# Calculated mean nearest-neighbour distance and Fermi velocity of crystals that contain nitrogen

Here we give the mean nearest-neighbour distance and Fermi velocity of 6 crystals that contain nitrogen. The values come from LDA calculations in Quantum ESPRESSO 7.5.

| crystal | structure | mean nearest-neighbour distance (Å) | mean Fermi velocity (×10⁵ m/s) |
|---|---|---|---|
| ZrN | rock salt | 2.2626 | 10.59 |
| HfTiN2 | P4/mmm | 2.1651 | 7.87 |
| HfN | NiAs type | 2.2351 | 4.97 |
| ZrTaN2 | P-6m2 | 2.1976 | 4.64 |
| TiTaN2 | P-6m2 | 2.1311 | 3.97 |
| RuWN2 | Pmm2 | 2.0955 | 3.13 |

As a rule, the mean nearest-neighbour distance is larger where the Fermi velocity is higher. The rule does not always hold. Compare HfTiN2 and HfN: Fermi velocity 7.87 ×10⁵ m/s and 4.97 ×10⁵ m/s, mean nearest-neighbour distance 2.1651 Å and 2.2351 Å. Here the crystal with the higher Fermi velocity has the smaller mean nearest-neighbour distance, against the trend. ZrN has the largest mean nearest-neighbour distance in the table, 2.2626 Å. RuWN2 has the smallest, 2.0955 Å.